SevenNet-l3i5+D3(BJ) calculations in SevenNet give the distance to the site's neighbours and change in volume per atom shown below for 12 carbon-doped crystals.

| crystal | crystal structure | defect | mean distance to neighbours (Å) | change in volume (%) |
|---|---|---|---|---|
| Si3N4 | P31c | C-doped, cell of 28 atoms | 1.80 | 0.9 |
| Si5GeN8 | Pm | C-doped, cell of 28 atoms | 1.81 | 1.4 |
| AlN | wurtzite | C-doped, +2.4% biaxial strain in the (0001) plane, cell of 48 atoms | 1.95 | -0.1 |
| Al2GaInN4 | Cm | C-doped, cell of 32 atoms | 1.97 | 0.6 |
| Al2PN | Cm | C-doped, cell of 36 atoms | 2.02 | -3.1 |
| Ga3P2N | P3m1 | C-doped, cell of 24 atoms | 2.04 | -0.5 |
| InSe | R3m | C-doped, cell of 28 atoms | 2.08 | -3.2 |
| Sc3Al2N5 | R-3m | C-doped, cell of 40 atoms | 2.14 | 0.7 |
| InAlN2 | P3m1 | C-doped, cell of 48 atoms | 2.22 | 0.6 |
| YSc4GaN6 | P2/m | C-doped, cell of 24 atoms | 2.26 | 0.8 |
| Y2Sc3N5 | C2/m | C-doped, cell of 30 atoms | 2.36 | 0.6 |
| YInN2 | R-3m | C-doped, cell of 28 atoms | 2.38 | 0.2 |

Sorting by the distance to the site's neighbours gives no clear trend in the change in volume per atom. Of all entries, C-doped YInN2 has the largest distance to the site's neighbours, at 2.38 Å, and C-doped Si3N4 the smallest, at 1.80 Å. Mean distance to the site's neighbours: 2.33 Å for the 3 crystals that contain yttrium, 2.00 Å for the others. C-doped Al2PN and C-doped Ga3P2N have nearly the same distance to the site's neighbours (2.02 Å, 2.04 Å) but clearly different changes in volume per atom (-3.1 %, -0.5 %).